## Computed density and volume per atom, crystals of two elements

The table lists the density and volume per atom of 9 crystals of two elements, calculated with PBE+D3(BJ) in the unnamed code. Mean atomic mass is derived from the formula, not from the calculations.

```
crystal    structure  density (g/cm³)  mean atomic mass (u)  volume per atom (Å³)
ZnO           P4/nmm              5.0                 40.69                  13.5
NiS           P4/nmm              4.8                 45.38                  15.6
SnO2           I-42d              3.9                 50.24                  21.6
Sb2O3           Fdd2              4.8                 58.30                  20.1
VSe2       CdI2 type              6.2                 69.63                  18.8
InSe     zinc blende              4.7                 96.90                  34.4
HfSe2       P4_2/nmc              8.0                112.14                  23.2
Bi2Se3          R-3m              7.7                130.97                  28.2
BiI             C2/m              7.1                167.94                  39.4
```

Of all entries, BiI has the largest volume per atom (39.4 Å³). The smallest belongs to ZnO (13.5 Å³). Crystals with a higher mean atomic mass mostly have a larger volume per atom as well. VSe2 departs from the tendency relative to SnO2: a higher mean atomic mass (69.63 u against 50.24 u) with a smaller volume per atom (18.8 Å³ against 21.6 Å³). For the 3 crystals that contain oxygen, the mean volume per atom is 18.4 Å³, compared with 26.6 Å³ for the others.